**Calculated volume per atom and longitudinal speed of sound of crystals that contain copper**

Below are the volume per atom and longitudinal speed of sound of 11 crystals that contain copper. The values are results of LDA calculations carried out with CP2K. These results do not indicate whether every listed crystal can be made. Some of the crystals exist only on paper.

```
crystal         structure  volume per atom (Å³)  longitudinal speed of sound (km/s)
Cu2C         antifluorite                   9.7                               6.356
CuO              wurtzite                  10.8                               5.603
Cu3N            ReO3 type                  13.2                               5.588
CuInS2              I-42d                  20.3                               4.923
CuInS2              P-4m2                  20.3                               4.920
AlCuAg               P3m1                  14.2                               4.881
GaCuTeS                Cc                  21.8                               4.628
InCuSe2             I-42d                  23.6                               4.132
In2CuAsSe2          I-4m2                  25.0                               4.096
CuTe            rock salt                  19.6                               4.028
CuAgHgSiTe4           I-4                  28.5                               3.525
```

The volume per atom ranges from 9.7 Å³ for Cu2C to 28.5 Å³ for CuAgHgSiTe4. A larger volume per atom usually goes together with a lower longitudinal speed of sound in this table. The trend is broken by GaCuTeS and CuTe. With 21.8 Å³, GaCuTeS has a larger volume per atom than CuTe with 19.6 Å³, but the longitudinal speed of sound of GaCuTeS (4.628 km/s) is higher than that of CuTe (4.028 km/s). Averaged over the 3 crystals that contain tellurium, the volume per atom is 23.3 Å³, compared with 17.1 Å³ for the remaining crystals.